Crystals of space group I-42d and their volume per atom and density

We report the volume per atom and density of 9 crystals of space group I-42d. The values were obtained from PET-OMat-S calculations in UPET 0.3.1. The calculations do not provide the mean atomic mass. It is obtained from the formula of each crystal.

```
crystal,volume per atom (Å³),mean atomic mass (u),density (g/cm³)
InAgSe2,29.0,95.16,5.453
LiAgF2,13.9,38.20,4.566
AgGaS2,22.1,60.43,4.538
Zn2SiO4,11.8,31.83,4.476
CaGeN2,13.6,35.18,4.294
BeSiAs2,19.4,46.74,4.006
SiSe2,27.8,62.01,3.701
MgSiN2,10.8,20.10,3.087
CrS2,24.0,38.71,2.678
```

There is a tendency for the volume per atom to be larger where the mean atomic mass is higher. AgGaS2 and CrS2 run against this tendency. AgGaS2 has the higher mean atomic mass of the two (60.43 u against 38.71 u), yet its volume per atom is smaller (22.1 Å³ against 24.0 Å³). InAgSe2 shows the largest volume per atom, 29.0 Å³. At the other end, MgSiN2 has the smallest volume per atom, 10.8 Å³.